## Summary: minimum direct gap and electron affinity of films that contain oxygen

I calculated the minimum direct gap and electron affinity of 11 films that contain oxygen with HSE03, using VASP 6.6.1, and the values are collected below. The geometries used here had been relaxed with PBEsol in advance.

```
crystal,crystal structure,film,minimum direct gap (eV),electron affinity (eV)
Cu2O(111),Pn-3m,4.9 Å,1.8,4.067
MgTi2SnO6(0001),–,"9 Å, Sn at the surface",4.0,2.592
Na2SO4(010),Fddd,4.9 Å,5.9,1.691
ZrTiO4(100),I-4m2,7.8 Å,4.6,3.321
MgZnO2(110),P4/mmm,6.4 Å,4.0,2.798
MgO(001),rock salt,10.5 Å,4.7,1.462
MgZn3O4(11-20),P3m1,8.1 Å,3.1,3.751
ZrHfO4(110),I4_1/a,3.6 Å,5.1,1.983
CoSbO4(110),Imma,6.3 Å,2.8,4.612
La2Si3N4O3(100),P-42_1m,3.9 Å,3.5,1.638
HfWO4(100),P2_1,9.8 Å,0.9,4.257
```

Broadly, the electron affinity falls as the minimum direct gap rises across the table, though not in every case. One exception is ZrTiO4(100): its minimum direct gap is larger than that of La2Si3N4O3(100) (4.6 eV against 3.5 eV), yet its electron affinity is larger (3.321 eV against 1.638 eV). CoSbO4(110) has the largest electron affinity in the table (4.612 eV), and MgO(001) has the smallest electron affinity (1.462 eV).